**Calculated surface energy, density of states near the Fermi level and work function of films with (110) faces that contain platinum**

We calculated the surface energy, density of states near the Fermi level and work function of 11 films with (110) faces that contain platinum with PBE in GPAW. The results are collected in the table below.

| crystal | crystal structure | film | surface energy (J/m²) | DOS within 0.2 eV of the Fermi level (states/eV per atom) | work function (eV) |
|---|---|---|---|---|---|
| Li2PtSb(110) | F-43m | 9.0 Å | 0.6 | 0.3 | 3.994 |
| AlPt(110) | CsCl type | 6.6 Å | 1.0 | 0.4 | 4.698 |
| Y2ZnPt(110) | P4/mmm | 12.6 Å | 1.0 | 0.7 | 3.409 |
| Al4CuPt(110) | Cmme | 4.5 Å | 1.1 | 0.4 | 4.372 |
| Al2Pt(110) | antifluorite | 4.2 Å | 1.4 | 0.8 | 4.519 |
| FeNi2Pt(110) | Pmmm | 8.5 Å | 1.7 | 1.1 | 5.089 |
| CuPt(110) | P4/mmm | 3.9 Å | 1.8 | 1.1 | 5.289 |
| Fe3Pd2Pt(110) | P4/mmm | 5.8 Å | 1.9 | 0.9 | 4.724 |
| Pt(110) | fcc | 4.2 Å | 2.0 | 2.7 | 5.302 |
| NiPt(110) | P4/mmm | 3.8 Å | 2.0 | 1.5 | 5.397 |
| FeNiPt2(110) | P4/mmm | 7.7 Å | 2.1 | 1.3 | 5.045 |

In general, the density of states near the Fermi level is higher where the surface energy is higher, although there are exceptions. The tendency does not hold for Al4CuPt(110) and Y2ZnPt(110). For Al4CuPt(110), the surface energy is 1.1 J/m² and the density of states near the Fermi level is 0.4 states/eV per atom. For Y2ZnPt(110), they are 1.0 J/m² and 0.7 states/eV per atom. So Al4CuPt(110) has the higher surface energy but the lower density of states near the Fermi level. Among these crystals, the density of states near the Fermi level ranges from 0.3 states/eV per atom for Li2PtSb(110) to 2.7 states/eV per atom for Pt(110). For the 3 crystals that contain aluminium, the mean density of states near the Fermi level is 0.5 states/eV per atom, compared with 1.2 states/eV per atom for the others.